### Elastic constant C12, shear modulus and lattice parameter a in crystals of space group Pm-3n

The table below lists the elastic constant C12, shear modulus and lattice parameter a of 6 crystals of space group Pm-3n, all calculated with SevenNet-l3i5 in SevenNet 0.13.0.

| crystal | C12 (GPa) | shear modulus (GPa) | a (Å) |
|---|---|---|---|
| Mn3Ga | 168.34 | 72 | 4.5447 |
| Fe3Si | 91.53 | 67 | 4.4929 |
| Nb3Si | 119.73 | 84 | 5.1315 |
| Mo3Si | 205.33 | 75 | 4.9206 |
| V3Si | 143.17 | 53 | 4.7079 |
| Ta3Si | 122.00 | 93 | 5.1095 |

The values of shear modulus span the interval between V3Si, at 53 GPa, and Ta3Si, at 93 GPa. As a rule, though not without exceptions, the crystals whose shear modulus is higher are also those whose lattice parameter a is larger. The comparison of Mn3Ga with V3Si runs against this pattern. Although Mn3Ga has a higher shear modulus (72 GPa versus 53 GPa), its lattice parameter a of 4.5447 Å is smaller than that of V3Si (4.7079 Å). In the series V3Si 53 GPa, Nb3Si 84 GPa, Ta3Si 93 GPa, only one element changes, moving down a group of the periodic table, and the shear modulus rises at each step.